## Calculated density of states near the Fermi level and density of crystals of space group P-6m2 that contain platinum

Each of the 18 crystals of space group P-6m2 that contain platinum in the table was calculated with PBEsol using GPAW 26.7.0, and the columns give their density of states near the Fermi level and density.

| crystal | DOS within 0.2 eV of the Fermi level (states/eV per atom) | density (g/cm³) |
|---|---|---|
| TaPt6Mo | 0.6 | 19.748 |
| BaCdPt | 0.4 | 8.803 |
| Al2CuPt | 0.3 | 9.089 |
| Zn3Pt3Sn2 | 0.3 | 12.832 |
| BaInPt | 0.7 | 8.633 |
| BaPtSn | 0.8 | 8.657 |
| PtRu9 | 0.9 | 13.605 |
| NbPt6Mo | 0.6 | 18.576 |
| Pt4SiGe | 0.4 | 16.307 |
| TaPt4Ge | 0.7 | 18.245 |
| Pt4GeSn | 0.5 | 16.773 |
| BaPtPb | 0.6 | 10.178 |
| Pd4PtGe | 0.8 | 12.920 |
| Co4PtGe | 1.2 | 11.618 |
| Cu6PtIr3 | 0.9 | 14.818 |
| Al3Cu3Pt2 | 0.4 | 9.360 |
| BaPtSb | 0.7 | 8.698 |
| PtGe | 0.2 | 12.203 |

Between the density and the density of states near the Fermi level there is no clear relation in this table.